Films that contain oxygen: band gap, electron affinity and ionisation energy

The table below lists the band gap, electron affinity and ionisation energy of 8 films that contain oxygen, calculated with HSE06@PBE in GPAW. The geometries used here come from an earlier relaxation with PBE.

<table>
<tr><th>crystal</th><th>crystal structure</th><th>film</th><th>band gap (eV)</th><th>electron affinity (eV)</th><th>ionisation energy (eV)</th></tr>
<tr><td>ZrGeO4(100)</td><td>I-4m2</td><td>3.9 Å</td><td>4.856</td><td>4.1</td><td>8.994</td></tr>
<tr><td>Sr2PdO3(100)</td><td>Immm</td><td>3.6 Å</td><td>1.810</td><td>1.2</td><td>2.965</td></tr>
<tr><td>ZrO2(100)</td><td>P4_2/nmc</td><td>10.9 Å</td><td>5.482</td><td>1.7</td><td>7.162</td></tr>
<tr><td>ZnBeO2(110)</td><td>I-42d</td><td>9.1 Å</td><td>4.409</td><td>3.4</td><td>7.769</td></tr>
<tr><td>LiAlO2(001)</td><td>P4_12_12</td><td>7.9 Å</td><td>5.401</td><td>2.2</td><td>7.626</td></tr>
<tr><td>TaNO(001)</td><td>P2_1/c</td><td>5.1 Å</td><td>3.059</td><td>4.1</td><td>7.117</td></tr>
<tr><td>ZnSn2O5(001)</td><td>Cmcm</td><td>15.6 Å</td><td>2.212</td><td>5.7</td><td>7.920</td></tr>
<tr><td>SnO2(100)</td><td>rutile</td><td>12.0 Å</td><td>2.812</td><td>6.6</td><td>9.366</td></tr>
</table>

Crystals with a higher ionisation energy tend to have a larger electron affinity as well. The trend does not hold for every pair. LiAlO2(001) has the higher ionisation energy (7.626 eV against 7.117 eV), yet its electron affinity is smaller than that of TaNO(001) (2.2 eV against 4.1 eV). With ionisation energy values of 7.769 eV and 7.920 eV, ZnBeO2(110) and ZnSn2O5(001) are almost equal in this respect. Their electron affinities, 3.4 eV and 5.7 eV, differ clearly.